**Calculated shear modulus, formation energy and elastic constant C11 of crystals of two elements**

The table lists the shear modulus, formation energy and elastic constant C11 of 6 crystals of two elements, all calculated with PBE in ABINIT.

```
crystal	structure	shear modulus (GPa)	formation energy (eV/atom)	C11 (GPa)
KCl	rock salt	9	-2.007	36
BaS	rock salt	25	-2.114	90
BaSi2	P4_332	33	-0.376	83
AlP	zinc blende	47	-0.637	125
GaP	zinc blende	51	-0.428	126
Si7Sn	P-43m	54	0.081	133
```

The highest formation energy belongs to Si7Sn (0.081 eV/atom), the lowest formation energy to BaS (-2.114 eV/atom). As a rule, though not without exceptions, a higher shear modulus goes with a higher formation energy in this table. Compare BaS with KCl: a higher shear modulus for BaS (25 GPa against 9 GPa) comes with a lower formation energy (-2.114 eV/atom against -2.007 eV/atom).